## Distance to the site's neighbours and change in volume per atom for a set of point defects in crystals that contain tin

The table below lists the distance to the site's neighbours and change in volume per atom of 9 point defects in crystals that contain tin, all calculated with PET-OMat-S in UPET 0.3.1.

```
crystal,crystal structure,defect,mean distance to neighbours (Å),change in volume (%)
SiGe2SnO8,Imm2,"Sb-doped, cell of 36 atoms",2.010,1.795
Si5GeSn2,P-42m,"Ga-doped, cell of 32 atoms",2.454,0.126
SnPb3Se4,Pmn2_1,"Ge-doped, cell of 32 atoms",3.038,-0.622
SiGe3Sn2N8,Pm,"Al-doped, cell of 28 atoms",1.863,-2.296
HfSi2SnO8,I-4m2,"Bi-doped, cell of 36 atoms",2.075,4.307
ZnAg2SnS4,I-42m,"Ge-doped, cell of 32 atoms",2.286,-1.604
Cu3AuSn4,P-3m1,"Mn-doped, cell of 32 atoms",2.715,-0.173
Cu3Sn,Pmmn,12.5% Bi,2.877,1.710
Ca2Sn3O8,C2/m,"Ga-doped, cell of 26 atoms",2.038,-1.861
```

Of the crystals in the table, Ge-doped SnPb3Se4 has the largest distance to the site's neighbours, at 3.038 Å, and Al-doped SiGe3Sn2N8 has the smallest, at 1.863 Å. In this table, the change in volume per atom and the distance to the site's neighbours show no clear relation to each other.